# Calculated static permittivity, effective electron mass and birefringence of crystals of space group P4_12_12

The static permittivity, effective electron mass and birefringence in this table rest on calculations with PBEsol in VASP and cover 10 crystals of space group P4_12_12.

| crystal | static relative permittivity | electron mass (mₑ) | birefringence, extraordinary less ordinary index |
|---|---|---|---|
| SnF2 | 17.5 | 0.657 | 0.0052 |
| LiScO2 | 7.6 | 0.607 | −0.0676 |
| TiO2 | 7.1 | 0.922 | 0.0000 |
| CO2 | 7.1 | 0.920 | 0.0055 |
| LiGaO2 | 6.9 | 0.404 | −0.0359 |
| NaAlO2 | 6.3 | 0.421 | −0.0158 |
| LiAlO2 | 6.1 | 0.474 | −0.0204 |
| GeO2 | 5.7 | 0.449 | −0.0079 |
| SO2 | 5.2 | 5.774 | 0.0837 |
| SiO2 | 4.0 | 0.542 | −0.0040 |

The table places SO2 at the top in effective electron mass with 5.774 mₑ and LiGaO2 at the bottom with 0.404 mₑ. As a rule, the birefringence is higher where the effective electron mass is larger, with some exceptions. Against the trend, the birefringence of LiScO2 is lower than that of NaAlO2, -0.0676 against -0.0158, although its effective electron mass is larger, 0.607 mₑ against 0.421 mₑ. The effective electron mass drops steadily along CO2 0.920 mₑ, SiO2 0.542 mₑ, GeO2 0.449 mₑ, where a single element descends its group.